For 6 crystals that contain nickel, the volume per atom, density and formation energy were calculated with MACE-MPA-0 using MACE, and the results are given in the following table.

```
crystal,volume per atom (Å³),density (g/cm³),formation energy (eV/atom)
Ni2Si (P-62m),11.01,7.31,-0.552
Ni2Cu (I4/mmm),11.28,8.88,0.021
Fe3CoNi3 (Imm2),11.43,8.36,0.007
Ni5Si3Ge2 (C2/m),12.97,6.70,-0.283
Co2NiSi6 (Cmcm),13.08,4.87,-0.467
YAlNi (P-62m),18.35,5.27,-0.606
```

On the whole, where the formation energy was higher, the density was higher too. One exception was Ni5Si3Ge2, whose formation energy of -0.283 eV/atom was higher than the -0.552 eV/atom of Ni2Si, while its density, 6.70 g/cm³, was lower than that of Ni2Si, 7.31 g/cm³. A mean formation energy of -0.434 eV/atom was found for the 3 crystals that contain silicon, against -0.193 eV/atom for the rest.